The table lists 9 point defects in crystals that contain phosphorus. For each crystal it gives the maximum gap near the Fermi level, change in volume per atom and distance to the site's neighbours. All values were calculated with PBE in VASP 6.6.1.

```
crystal,crystal structure,defect,max. gap near the Fermi level (eV),change in volume (%),mean distance to neighbours (Å)
Al2AsP,R3m,"Ge-doped, cell of 28 atoms",1.10,0.328,2.4572
Ga5In2P7,R3m,6.67% Zn,0.75,-0.435,2.3967
Ga3BP4,R3m,25% Si,0.71,1.304,2.2805
Mg2CdAsP,P3m1,"Al-doped, cell of 30 atoms",0.59,-0.374,2.4860
AlBP2,Pm,"Si-doped, cell of 24 atoms",0.50,0.171,2.2409
Al6Sb2As3P,Cm,"Sn-doped, cell of 24 atoms",0.41,2.230,2.6216
Ga2AsP,P-4m2,"25% Si, +1% biaxial strain in the (001) plane",0.36,0.562,2.4093
AlGa4As4P,R3m,"Sb-doped, cell of 30 atoms",0.32,1.663,2.6155
AlIn2AsP2,P3m1,"Se-doped, cell of 24 atoms",0.25,2.484,2.7071
```

The change in volume per atom mostly falls as the maximum gap near the Fermi level grows. A few crystals may break this pattern. Ge-doped Al2AsP and Al-doped Mg2CdAsP go against this tendency. Ge-doped Al2AsP has the larger maximum gap near the Fermi level, 1.10 eV against 0.59 eV. Yet its change in volume per atom is larger, 0.328 % against -0.374 %. The maximum gap near the Fermi level ranges from 0.25 eV to 1.10 eV. The low end is Se-doped AlIn2AsP2. The high end is Ge-doped Al2AsP.